### Computed maximum atomic spin moments in a set of crystals of space group P-4m2

The table below lists maximum atomic spin moments for 7 crystals of space group P-4m2, calculated with PBE in SIESTA. Structural relaxation had been carried out earlier with PBEsol, not with the method of these calculations. Unlike the other columns, the mean atomic mass was not calculated but derived from the formula.

| crystal | max. spin moment of an atom (μB) | mean atomic mass (u) |
|---|---|---|
| Fe2Ni3Pt3 | 3.146 | 109 |
| Mn2NiCuSb2 | 3.909 | 79 |
| Co3Ni3Ru2 | 1.322 | 69 |
| Na2CdFeAs2 | 3.055 | 61 |
| Mn2Co3Ni3 | 2.752 | 58 |
| TiTaO4 | 0.689 | 49 |
| KVCuN2 | 0.914 | 36 |

Of all entries, Mn2NiCuSb2 has the largest maximum atomic spin moment (3.909 μB) and TiTaO4 the smallest (0.689 μB). In general, the mean atomic mass is higher where the maximum atomic spin moment is larger. Compared with Fe2Ni3Pt3, Mn2NiCuSb2 has a larger maximum atomic spin moment, 3.909 μB against 3.146 μB. Its mean atomic mass, however, is lower: 79 u against 109 u.